## Lattice parameter c, formation energy and maximum zone-centre phonon frequency without LO shift of crystals of space group P-4m2 that contain nitrogen, calculated values

The table lists the lattice parameter c, formation energy and maximum zone-centre phonon frequency without LO shift of 8 crystals of space group P-4m2 that contain nitrogen, calculated with SevenNet-0 in SevenNet 0.13.0.

```
crystal   c (Å)  formation energy (eV/atom)  max. phonon at Γ, no LO shift (cm⁻¹)
RbInCuN2   6.53                      0.3674                                464.36
RbGaCuN2   6.53                      0.1381                                400.25
InBN2      4.75                      0.0035                                802.03
GaInN2     4.85                     −0.1752                                589.17
CsVCuN2    6.55                     −0.2024                                370.42
RbVCuN2    6.29                     −0.2283                                376.23
KVCuN2     6.01                     −0.2651                                389.29
KNbCuN2    6.19                     −0.2945                                401.23
```

Values of the lattice parameter c lie between 4.75 Å, for InBN2, and 6.55 Å, for CsVCuN2. Where the lattice parameter c is larger, the maximum zone-centre phonon frequency without LO shift is usually lower.

Compared with KVCuN2, RbInCuN2 has a larger lattice parameter c (6.53 Å against 6.01 Å) but a higher maximum zone-centre phonon frequency without LO shift (464.36 cm⁻¹ against 389.29 cm⁻¹), contrary to the trend. In the series KVCuN2 6.01 Å, RbVCuN2 6.29 Å, CsVCuN2 6.55 Å, the lattice parameter c rises at each step down the group. Whether each of these crystals can be synthesised is not established by such calculations. Some of them exist only on paper.